## Films with (0001) faces: minimum direct gap and electron affinity

This page gathers minimum direct gap and electron affinity for 8 films with (0001) faces. None of these numbers are measured. They come from PBE+D3(BJ) calculations run in Quantum ESPRESSO 7.5. Before running these calculations, we relaxed all structures with PBEsol.

| crystal | crystal structure | film | minimum direct gap (eV) | electron affinity (eV) |
|---|---|---|---|---|
| C(0001) | P6_3/mmc | 10.4 Å, H-capped | 2.426 | 0.858 |
| Al2O3(0001) | R-3c | 8.7 Å | 4.847 | 1.744 |
| CaMg2Sb2(0001) | P-3m1 | 22.4 Å | 1.668 | 2.790 |
| Si3N4(0001) | P6_3/m | 7.3 Å | 1.959 | 3.813 |
| Bi(0001) | R-3m | 3.9 Å | 0.500 | 4.143 |
| In2O3(0001) | R-3c | 4.9 Å | 1.233 | 4.338 |
| SiO2(0001) | P3_121 | 9.1 Å | 3.741 | 4.681 |
| GeO2(0001) | P3_221 | 9.5 Å | 3.461 | 4.819 |

Knowing the minimum direct gap of one of these crystals tells you little about its electron affinity. Among these crystals, Al2O3(0001) has the largest minimum direct gap (4.847 eV) and Bi(0001) the smallest (0.500 eV).